### Crystals of space group P4mm that contain palladium, calculated lattice parameter c and mean nearest-neighbour distance

The table holds lattice parameter c and mean nearest-neighbour distance for 6 crystals of space group P4mm that contain palladium. The values come from LDA calculations run in SIESTA. The mean atomic mass is not a calculated result. It follows from the formula.

| crystal | c (Å) | mean atomic mass (u) | mean nearest-neighbour distance (Å) |
|---|---|---|---|
| Ag3Au2Pd3 | 7.91 | 129.60 | 2.77 |
| BaPd2SeC | 6.23 | 88.23 | 2.45 |
| V3InCu3Pd | 7.24 | 70.59 | 2.55 |
| CoPdSiGe | 5.03 | 66.52 | 2.36 |
| V3ZnCu3Pd | 7.30 | 64.41 | 2.52 |
| MgV3Cu3Pd | 7.39 | 59.27 | 2.54 |

Of all entries, Ag3Au2Pd3 has the largest mean nearest-neighbour distance, at 2.77 Å, and CoPdSiGe the smallest, at 2.36 Å. As a rule, a larger lattice parameter c goes with a larger mean nearest-neighbour distance, though not in every case. An exception: V3ZnCu3Pd, with lattice parameter c 7.30 Å, has a mean nearest-neighbour distance of 2.52 Å, while V3InCu3Pd, with lattice parameter c 7.24 Å, has 2.55 Å. So V3ZnCu3Pd has the larger lattice parameter c, but its mean nearest-neighbour distance is smaller.

Whether each of these crystals can be made is not shown by such calculations. Some of them exist only on paper.